Crystals that contain lead: minimum direct gaps

The following 10 crystals that contain lead are listed with their minimum direct gaps, as calculated with HSE06@PBE in the program GPAW 26.7.0. The calculations start from structures that had already been relaxed with LDA. The column for mean atomic mass is derived from the formula rather than from the calculations. Some of the crystals considered here exist only on paper, and calculations like these do not show whether all of them can be made.

| crystal | structure | mean atomic mass (u) | minimum direct gap (eV) |
|---|---|---|---|
| CdPbTe2 | P3m1 | 143.70 | 1.93 |
| ZnPbTeSe | P3m1 | 119.79 | 1.65 |
| HfPbO3 | cubic perovskite | 86.74 | 3.53 |
| Zn4PbSe5 | Imm2 | 86.36 | 2.02 |
| W2Pb3O9 | R-3c | 80.95 | 4.39 |
| ZrSnPb2S2O4 | I4/m | 75.24 | 1.67 |
| CaPt3PbO8 | R3m | 73.89 | 2.05 |
| Sr2HfPbO6 | I4/m | 65.69 | 4.38 |
| BaZr2PbO6 | Cmmm | 62.30 | 4.50 |
| SiPbO4 | Pmn2_1 | 49.88 | 1.60 |

The minimum direct gap ranges from 1.60 eV for SiPbO4 to 4.50 eV for BaZr2PbO6. Knowing the mean atomic mass of a crystal in this table says little about its minimum direct gap. The mean atomic mass does not settle the minimum direct gap, as HfPbO3 and Zn4PbSe5 show. Their mean atomic mass is close (86.74 u against 86.36 u), while their minimum direct gap is 3.53 eV against 2.02 eV.